The degree of spin polarisation near the Fermi level, Poisson's ratio, transverse speed of sound and maximum atomic spin moment of crystals of three elements from calculation

Calculations with VASP 6.6.1 at the PBE level supply the degree of spin polarisation near the Fermi level, Poisson's ratio, transverse speed of sound and maximum atomic spin moment of the 6 crystals of three elements assembled in the table.

| crystal | structure | degree of spin polarisation (%) | Poisson's ratio | transverse speed of sound (km/s) | max. spin moment of an atom (μB) |
|---|---|---|---|---|---|
| Hf3CrN4 | Pm-3m | 14 | 0.240 | 3.665 | 3.03 |
| Mn6FePd | Pm-3 | 10 | 0.351 | 2.955 | 1.24 |
| TiAl2Pt | Heusler | 64 | 0.331 | 2.572 | 1.36 |
| AlCoAg | P3m1 | 47 | 0.351 | 2.268 | 1.16 |
| Zn2RhRu | Heusler | 47 | 0.345 | 2.465 | 0.61 |
| TiAl2Co2 | I4/mmm | 21 | 0.293 | 3.524 | 1.33 |

The data suggest that the transverse speed of sound is generally higher in crystals whose maximum atomic spin moment is larger. One departure from the trend concerns TiAl2Pt and Mn6FePd. Although the maximum atomic spin moment of TiAl2Pt is larger, at 1.36 μB compared with 1.24 μB, its transverse speed of sound is lower, 2.572 km/s against 2.955 km/s. AlCoAg has the lowest transverse speed of sound in the table, 2.268 km/s, whereas that of Hf3CrN4, 3.665 km/s, is the highest.